We ran PET-OMat-S calculations in UPET for 9 crystals of space group P3m1 that contain nitrogen and report their elastic constant C11, elastic constant C12 and mean nearest-neighbour distance in the following table. No calculation was needed for the mean atomic mass, which is given by the formula.

```
crystal     C11 (GPa)  C12 (GPa)  mean atomic mass (u)  mean nearest-neighbour distance (Å)
B3AsPN          256.0     143.97                 25.39                                1.811
Al6SbN5         267.2     109.43                 29.47                                1.979
Al5Ga5C6N2      299.2     102.33                 32.42                                1.962
InBPN           223.5      62.05                 42.65                                1.826
Al2GaIn3N6      244.4      92.01                 46.02                                1.995
InBAsN          200.2      57.13                 53.64                                1.854
ZrTiWN3         412.6     189.62                 60.83                                2.176
InBSbN          155.8      58.40                 65.35                                1.907
GePbAsN         129.1      70.81                 92.19                                2.295
```

The elastic constant C11 ranges from 129.1 GPa for GePbAsN to 412.6 GPa for ZrTiWN3. As a rule, the elastic constant C12 tends to be higher where the elastic constant C11 is higher. Compare Al5Ga5C6N2 and B3AsPN: Al5Ga5C6N2 has a higher elastic constant C11, 299.2 GPa against 256.0 GPa, and still its elastic constant C12 of 102.33 GPa is lower than the 143.97 GPa of B3AsPN. For InBPN 223.5 GPa, InBAsN 200.2 GPa, InBSbN 155.8 GPa, where one element moves down a group, the elastic constant C11 falls at every step. The mean elastic constant C11 is 195.1 GPa among the 3 crystals that contain arsenic and 267.1 GPa among all others.